This table gives calculated values of the density and volume per atom for 16 crystals of two elements, obtained with PET-OMAD-S in UPET. No calculation is involved in the mean atomic mass, which follows from the composition given by the formula.

```
crystal	structure	density (g/cm³)	mean atomic mass (u)	volume per atom (Å³)
SiPb2	fluorite	8.634	147.5	28.4
Te5Se3	I4/mmm	6.630	109.4	27.4
PtPb4	P4/nbm	12.657	204.8	26.9
SiSn	Cc	4.610	73.4	26.4
InSb	C2/m	7.504	118.3	26.2
Mg3Cd	P6_3/mmc	3.638	46.3	21.2
InP	I4/mcm	6.024	72.9	20.1
VSn2	Fddd	8.142	96.1	19.6
Pt2Bi	P4/nmm	17.271	199.7	19.2
Zr2N	rutile	6.940	65.5	15.7
SiO2	Pna2_1	2.194	20.0	15.2
Rh3Sb	Cu3Au type	11.963	107.6	14.9
GeO2	P3_221	4.257	34.9	13.6
Ti8C5	R-3m	4.692	34.1	12.1
WO2	P2_1/c	12.091	71.9	9.9
GeO2	fluorite	6.409	34.9	9.0
```

The volume per atom is largest for SiPb2 (28.4 Å³) and smallest for GeO2 (fluorite) (9.0 Å³). With some exceptions, the crystals with higher mean atomic masses are also those with larger volumes per atom. Compare Rh3Sb (mean atomic mass 107.6 u, volume per atom 14.9 Å³) with Mg3Cd (mean atomic mass 46.3 u, volume per atom 21.2 Å³). The mean atomic mass is higher for Rh3Sb, but the volume per atom is smaller, contrary to the tendency. Another exception is Pt2Bi. Its mean atomic mass of 199.7 u is higher than the 73.4 u of SiSn, yet its volume per atom, 19.2 Å³, is smaller than that of SiSn (26.4 Å³). The mean atomic mass hardly differs between InP and WO2, 72.9 u against 71.9 u, whereas the volume per atom differs clearly, 20.1 Å³ against 9.9 Å³. The 4 crystals that contain oxygen have a mean volume per atom of 11.9 Å³. For the others the mean is 21.5 Å³.